**Lattice parameter c and birefringence for crystals of space group P-3**

Below you will find 6 crystals of space group P-3. Their lattice parameter c and birefringence were computed with PBEsol in VASP 6.6.1.

| crystal | c (Å) | birefringence, extraordinary less ordinary index |
|---|---|---|
| CsSbP2O8 | 9.2080 | 0.0033 |
| K2TeO3 | 6.9760 | -0.0646 |
| K3NaTe2O6 | 6.7168 | -0.0749 |
| K3NaSe2O6 | 6.6591 | -0.0678 |
| KNa3Te2O6 | 6.3572 | -0.1098 |
| Na2TeO3 | 6.2528 | -0.1177 |

Crystals with a higher birefringence tend to have a larger lattice parameter c as well, though not in every case. Compare K3NaSe2O6 with K3NaTe2O6: K3NaSe2O6 has a higher birefringence (-0.0678 versus -0.0749), and still its lattice parameter c of 6.6591 Å is smaller than the 6.7168 Å of K3NaTe2O6. CsSbP2O8 comes out on top in birefringence, at 0.0033, while Na2TeO3 sits at the bottom with -0.1177.